Listed below are the calculated volume per atom and density of 13 crystals of space group Pmm2. The calculations were done with PBE in GPAW 26.7.0. The column with the mean atomic mass contains no calculated values. These follow from the formula of each crystal.

```
crystal        volume per atom (Å³)  density (g/cm³)  mean atomic mass (u)
SrPbPI                       45.543             4.13                 113.2
Na3Sb                        28.904             2.74                  47.7
Ge3PbTe2SeS                  26.898             6.11                  98.9
Ga2SbAs                      26.892             5.19                  84.0
Li2Ag2BrCl3                  20.807             4.15                  52.0
Zn3Ag3Sn2                    19.402             8.10                  94.6
Ag5PdSn2                     18.765             9.77                 110.4
Li3Pt3Sn2                    16.257            10.77                 105.4
Ti2TaNbSi2Ge2                15.950             7.43                  71.4
NiCuAgSn                     15.583             9.29                  87.2
Ta2SiC                       14.597            11.43                 100.5
Sr2ZrTiO6                    13.565             5.02                  41.0
VWC2                          9.962            10.78                  64.7
```

In most cases, a larger volume per atom goes together with a lower density. The trend does not hold for Ag5PdSn2 and Sr2ZrTiO6. Although Ag5PdSn2 has the larger volume per atom of the two (18.765 Å³ against 13.565 Å³), its density is higher than that of Sr2ZrTiO6 (9.77 g/cm³ against 5.02 g/cm³). Its larger volume per atom would make Ag5PdSn2 less dense, but its mean atomic mass of 110.4 u, against 41.0 u for Sr2ZrTiO6, more than makes up for this. Density is mean atomic mass divided by volume per atom, which explains the result completely. At the two ends of the range in volume per atom are SrPbPI, with 45.543 Å³, and VWC2, with 9.962 Å³. PBE usually gives volumes slightly larger than measured ones, and so densities that are slightly too low.